### Calculated elastic constant C44 and formation energy for crystals that contain silver

This table holds calculated elastic constant C44 and formation energy for 14 crystals that contain silver. The calculations used PET-OMAD-S and were run in UPET.

```
crystal                C44 (GPa)  formation energy (eV/atom)
AgPtIr3 (R3m)              90.03                       0.153
CuAg (R-3m)                39.34                       0.122
AgPtMo6 (Pm-3)             65.27                       0.120
ZnAgSb (half-Heusler)       1.78                       0.086
KYAg10 (P6/mmm)            26.89                      -0.021
Ba2Ag2CS (P-6m2)           22.56                      -0.083
AlCu2Ag (R3m)              23.33                      -0.095
Cd2AgAu (Heusler)          51.25                      -0.144
TlAgSe2 (I-42d)            20.83                      -0.148
ZnAgPt6 (P4/mmm)           92.00                      -0.150
MgAg2Au (Heusler)          61.28                      -0.225
In3AgAs2Se2 (P-4m2)        26.35                      -0.277
TlCd2AgSe4 (I-42m)         22.68                      -0.348
HfAgSi2 (P4/nmm)           81.95                      -0.389
```

In this table, the elastic constant C44 and the formation energy show no clear relation. Crystals that contain platinum (3 of them) average 82.43 GPa in elastic constant C44, while the others average 34.39 GPa.